**Density of states near the Fermi level and maximum atomic spin moment for crystals that contain gadolinium**

We calculated density of states near the Fermi level and maximum atomic spin moment for 19 crystals that contain gadolinium. The method was PBEsol. The program was VASP. The results are listed below.

```
crystal	structure	DOS within 0.2 eV of the Fermi level (states/eV per atom)	max. spin moment of an atom (μB)
Gd2Pd2Pb	P4/mbm	0.61	6.8
GdFePO	P4/nmm	0.41	6.8
GdRu3	Cu3Au type	1.29	6.7
GdPt2	cubic Laves	0.50	6.8
Gd2AuSb4	P-4m2	0.53	6.8
Gd2CuS4	I4/mmm	0.19	6.8
SrGdCuO4	I4mm	0.27	6.8
GdPd3B	Pm-3m	0.70	6.8
GdMn	CsCl type	1.15	6.7
GdYSb2	R-3m	0.16	6.8
GdRh2	cubic Laves	0.56	6.8
SmGd2AlN	P4/mmm	1.96	6.9
GdYP2	R-3m	0.12	6.8
GdRu3Si2	P6/mmm	0.88	6.8
GdIn3	Cu3Au type	0.55	6.8
GdP	rock salt	0.11	6.8
Gd2CuO4	I4/mmm	0.11	6.8
GdSn3	Cu3Au type	0.66	6.7
GdZnSi	P-6m2	0.47	6.9
```

Sorting by density of states near the Fermi level gives no clear order in maximum atomic spin moment.